Using the unnamed code with PBE, we computed the distance to the site's neighbours and substitution energy of 12 point defects in crystals that contain indium. The table summarizes the results.

| crystal | crystal structure | defect | mean distance to neighbours (Å) | substitution energy (eV) |
|---|---|---|---|---|
| InBTeF4 | F-43m | Br-doped, cell of 28 atoms | 3.281 | -1.4 |
| In | hcp | Nb-doped, cell of 36 atoms | 3.218 | 1.6 |
| InAg3 | Cu3Au type | Sn-doped, cell of 32 atoms | 3.011 | 0.2 |
| In4Sb3As | P-43m | Hg-doped, cell of 32 atoms | 2.800 | 0.7 |
| In2Te2S | Cm | Cd-doped, cell of 30 atoms | 2.775 | 0.0 |
| InAs | zinc blende | Sn-doped, cell of 32 atoms | 2.708 | 0.8 |
| InAgSe2 | I-42d | Mg-doped, cell of 32 atoms | 2.640 | -1.4 |
| AlIn5As6 | Cm | Si-doped, cell of 24 atoms | 2.572 | 1.6 |
| ScInN2 | P4/mmm | S-doped, cell of 32 atoms | 2.513 | 0.7 |
| Ga3InSe4 | – | Zn-doped, sheet, cell of 32 atoms | 2.472 | 0.6 |
| Sc3InB | Pm-3m | N-doped, cell of 35 atoms | 2.274 | -3.7 |
| GaIn3N4 | Cm | Ge-doped, +1.2% biaxial strain in the (001) plane, cell of 32 atoms | 1.969 | 0.9 |

In this table, distance to the site's neighbours and substitution energy show no clear relation. Of all entries, Br-doped InBTeF4 has the largest distance to the site's neighbours, at 3.281 Å, and Ge-doped GaIn3N4 the smallest, at 1.969 Å. The defects are neutral, and their energies are for atoms exchanged with the pure elements.